**Defect formation energy, maximum shift of a host atom and outward shift of the neighbours of point defects in crystals that contain carbon**

Given below are defect formation energy, maximum shift of a host atom and outward shift of the neighbours of 12 point defects in crystals that contain carbon, as calculated with MACE-MPA-0 using MACE 0.3.16.

```
crystal    crystal structure                                                                              defect  defect formation energy (eV)  max. shift of a host atom (Å)  mean outward shift of neighbours (Å)
C                    diamond                                                         C vacancy, cell of 31 atoms                           4.5                           0.18                                   0.2
HfNbCN                   R3m                                                 Nb-on-Hf antisite, cell of 28 atoms                           1.3                           0.05                                   0.0
Hf2SnC              P6_3/mmc                                                 Sn-on-Hf antisite, cell of 32 atoms                           3.8                           0.06                                   0.1
Ta6AlSiC4              P-6m2                                          Ta vacancy (site 2 of 3), cell of 47 atoms                           3.6                           0.07                                   0.0
TiC                rock salt                                                        Ti vacancy, cell of 31 atoms                           7.6                           0.07                                   0.1
ZrHfCN                   R3m                                                 Zr-on-Hf antisite, cell of 28 atoms                           0.2                           0.03                                   0.0
TiSiC2                  P3m1                                           C vacancy (site 3 of 6), cell of 35 atoms                           2.7                           0.42                                   0.3
TiNbC2                  R-3m                                                        Nb vacancy, cell of 27 atoms                           6.0                           0.06                                   0.1
Zr3TiC4                Pm-3m                                                 Ti-on-Zr antisite, cell of 32 atoms                           0.3                           0.05                                  −0.1
Zr2CN                 P4/mmm                                  Zr vacancy (next to 4 C and 2 N), cell of 31 atoms                           6.2                           0.08                                   0.1
BaCd2SeC                P3m1  Cd vacancy (3-fold site), −1% biaxial strain in the (0001) plane, cell of 29 atoms                           0.3                           0.32                                   0.3
Ta2W2CN3                Cmm2                                                         C vacancy, cell of 31 atoms                           1.5                           0.06                                   0.0
```

Where the maximum shift of a host atom is larger, the outward shift of the neighbours is usually larger as well. Compare the Ta vacancy in Ta6AlSiC4 (maximum shift of a host atom 0.07 Å, outward shift of the neighbours 0.0 Å) with the Sn-on-Hf antisite in Hf2SnC (maximum shift of a host atom 0.06 Å, outward shift of the neighbours 0.1 Å). The Ta vacancy in Ta6AlSiC4 has the larger maximum shift of a host atom, yet the smaller outward shift of the neighbours. The maximum shift of a host atom ranges from 0.03 Å for the Zr-on-Hf antisite in ZrHfCN to 0.42 Å for the C vacancy in TiSiC2.